Crystals of space group P3m1: calculated bulk moduli

I ran PET-OMat-S calculations in UPET for 14 crystals of space group P3m1, and the table below gives the bulk moduli that came out of them. Unlike the other columns, the mean atomic mass was not calculated but simply taken from the formula.

\begin{tabular}{lrr}
\hline
crystal & bulk modulus (GPa) & mean atomic mass (u) \\
\hline
Mg2Cd2TeS3 & 46.31 & 62.15 \\
Be2CdHgS4 & 63.26 & 57.41 \\
Si7PbC8 & 181.72 & 31.24 \\
SiGePb2C4 & 123.63 & 70.39 \\
Co6Ni5Rh & 192.25 & 62.50 \\
In3SbP2 & 45.96 & 88.03 \\
TaWMo2N4 & 347.25 & 76.59 \\
CoRh3Ru2 & 240.39 & 94.97 \\
TiTaNbC3 & 280.26 & 59.63 \\
ZrTiAs2 & 116.43 & 72.23 \\
Zn5Hg3Te8 & 38.15 & 121.84 \\
Zn3CdSeS3 & 60.77 & 60.46 \\
HfSi4GeC6 & 180.24 & 36.29 \\
Co10NiIr & 173.49 & 70.02 \\
\hline
\end{tabular}

No crystal in the table has a bulk modulus above that of TaWMo2N4, which is 347.25 GPa, or below that of Zn5Hg3Te8, which is 38.15 GPa. As far as this table goes, the mean atomic mass shows no clear dependence on the bulk modulus.